Calculated volume per atom, density and formation energy of crystals that contain lithium

The values in the table come from PET-OMAD-S calculations in UPET and give the volume per atom, density and formation energy of 15 crystals that contain lithium.

```
crystal        structure  volume per atom (Å³)  density (g/cm³)  formation energy (eV/atom)
CsRbLi4Cl6          C2/m                  23.1              2.8                      -1.908
Li3La         Cu3Au type                  27.2              2.4                       0.346
LiInB2C2            Imm2                  11.7              4.0                       0.020
Li3Ag2            P4/mmm                  15.8              5.0                      -0.152
LiY3Mg3Ag2          Amm2                  23.4              4.4                      -0.074
LiSbS3               R3c                  19.9              3.8                      -0.395
Li2GaPt            F-43m                  13.4              8.6                      -0.639
LiLa2Ag3            R-3m                  22.0              7.6                      -0.249
Ba2Li2Cd3Sn3          Cm                  26.5              6.2                      -0.400
Li3PS4             I-42m                  19.1              2.0                      -0.951
LiIn2          CdI2 type                  22.1              5.9                      -0.175
LiZnPTe2Se2           C2                  27.2              4.5                      -0.327
LiCuCl2           Pmn2_1                  19.2              3.1                      -1.131
Li2ScTaS4           P2/m                  16.3              4.7                      -1.483
LiAg3             I4/mmm                  16.0              8.6                      -0.133
```

In this table, the density does not follow the formation energy in any clear way. The formation energy ranges from -1.908 eV/atom for CsRbLi4Cl6 to 0.346 eV/atom for Li3La.